The table below lists the density of states near the Fermi level and work function of 8 films that contain copper, as calculated with rev-vdW-DF2 in CP2K. All crystal structures had been relaxed with PBEsol before the present calculations were made.

| crystal | crystal structure | film | DOS within 0.2 eV of the Fermi level (states/eV per atom) | work function (eV) |
|---|---|---|---|---|
| CuAuSn2(010) | Pnnm | 7.3 Å | 0.5 | 4.4 |
| Cu2GeTe3(100) | Imm2 | 6.4 Å | 0.7 | 5.0 |
| CuAu3(110) | P4/mmm | 6.1 Å | 0.4 | 5.4 |
| ZrCuSi2(100) | P4/nmm | 5.5 Å | 0.5 | 4.4 |
| BaCu2As2(100) | I4/mmm | 6.3 Å | 0.5 | 4.0 |
| CuAg2Sn(010) | P2_1/m | 6.9 Å | 0.3 | 4.6 |
| TiAl2Cu(110) | P4/mmm | 6.0 Å | 0.8 | 4.4 |
| CuO(101) | P4_2/mmc | 7.6 Å | 0.7 | 5.7 |

Comparing density of states near the Fermi level with work function across the table does not reveal a consistent trend. Of the crystals in the table, CuO(101) has the largest work function, at 5.7 eV, and BaCu2As2(100) has the smallest, at 4.0 eV.